# Density, band gap and volume per atom for a set of crystals of space group P-43m

This table holds calculated density, band gap and volume per atom for 8 crystals of space group P-43m. The method is TPSS, the program VASP. Mean atomic masses are taken from the formulas, not from the calculations.

```
crystal  density (g/cm³)  band gap (eV)  volume per atom (Å³)  mean atomic mass (u)
Si7C               2.495            0.0                  17.4                  26.1
Al4Sb3N            4.349            0.0                  23.3                  60.9
AlB3Sb4            5.365            0.0                  21.1                  68.3
Si7Sn              2.988            0.2                  21.9                  39.4
Si7Ge              2.710            0.4                  20.6                  33.7
AlB3As4            4.594            0.9                  16.2                  44.9
AlB3P4             2.732            1.0                  13.9                  22.9
AlB3N4             3.393            3.6                   7.1                  14.4
```

Crystals with a larger volume per atom mostly have a smaller band gap. Exceptions exist. For Si7Sn, the volume per atom is 21.9 Å³ and the band gap 0.2 eV, for Si7C they are 17.4 Å³ and 0.0 eV, so the volume per atom of Si7Sn is larger while its band gap is larger. The mean volume per atom is 14.6 Å³ among the 4 crystals that contain boron and 20.8 Å³ among the rest. Of all entries, Al4Sb3N has the largest volume per atom (23.3 Å³) and AlB3N4 the smallest (7.1 Å³).